### Table of volume per atom and formation energy for crystals of space group Cm that contain phosphorus

I ran SevenNet-l3i5 calculations in SevenNet for 19 crystals of space group Cm that contain phosphorus, and the table gives the volume per atom and formation energy that came out of them. The column for mean atomic mass needs no calculation. It follows from the formula of each crystal.

| crystal | volume per atom (Å³) | mean atomic mass (u) | formation energy (eV/atom) |
|---|---|---|---|
| GaIn5Sb5P | 33.6 | 107.0 | −0.13 |
| GaInBiP | 29.5 | 106.1 | −0.09 |
| Al4In4Sb3AsP4 | 27.3 | 70.7 | −0.27 |
| Ga5InSb3As2P | 26.8 | 84.1 | −0.22 |
| Al2In3As3P2 | 25.9 | 68.5 | −0.36 |
| Al4In4SbAs3P4 | 25.7 | 64.9 | −0.34 |
| AlGa2In2As4P | 25.3 | 72.7 | −0.34 |
| AlGa2In2As3P2 | 24.6 | 68.3 | −0.35 |
| Ga2InAsP2 | 23.6 | 65.2 | −0.34 |
| Ga4In2AsP5 | 23.1 | 61.5 | −0.33 |
| AlGa2As2P | 22.6 | 57.9 | −0.43 |
| Al3Ga3As2P4 | 21.6 | 47.0 | −0.50 |
| MgZn2Si2GeP6 | 20.8 | 39.1 | −0.22 |
| Al2GaBP4 | 18.0 | 32.3 | −0.37 |
| TaWMoAs2P | 16.4 | 106.9 | −0.37 |
| Ga6PN5 | 12.9 | 43.3 | −0.32 |
| TaBi2PO8 | 12.5 | 63.2 | −1.84 |
| Al6PN5 | 11.9 | 21.9 | −1.13 |
| B6PN5 | 6.7 | 13.8 | −0.84 |

Crystals with a higher mean atomic mass mostly have a larger volume per atom as well. Compare TaWMoAs2P with Al4In4SbAs3P4. Although TaWMoAs2P has the higher mean atomic mass, 106.9 u against 64.9 u, its volume per atom of 16.4 Å³ is smaller than that of Al4In4SbAs3P4, 25.7 Å³. The mean volume per atom is 10.5 Å³ for the 3 crystals that contain nitrogen and 23.6 Å³ for all other crystals here.